The table lists effective electron mass and minimum direct gap for 8 crystals of space group Fm-3m that contain oxygen, calculated at the mBJ level with VASP. The crystal structures were relaxed beforehand with r2SCAN. The mean atomic mass is not a calculated result but follows from the formula.

| crystal | mean atomic mass (u) | electron mass (mₑ) | minimum direct gap (eV) |
|---|---|---|---|
| Ca2ZrHfO6 | 44.6 | 0.648 | 4.6 |
| Ba2ZrHfO6 | 64.0 | 0.605 | 4.5 |
| KTi2BiO6 | 44.0 | 0.353 | 2.7 |
| ZrTiPb2O6 | 64.9 | 0.922 | 3.2 |
| Ba3WO6 | 69.2 | 0.874 | 3.8 |
| KScTi2O6 | 27.6 | 0.882 | 1.7 |
| Sr2ZrHfO6 | 54.1 | 0.605 | 4.7 |
| ZrHfPb2O6 | 78.0 | 0.339 | 3.6 |

Sorting by minimum direct gap does not bring the effective electron masses into any clear order.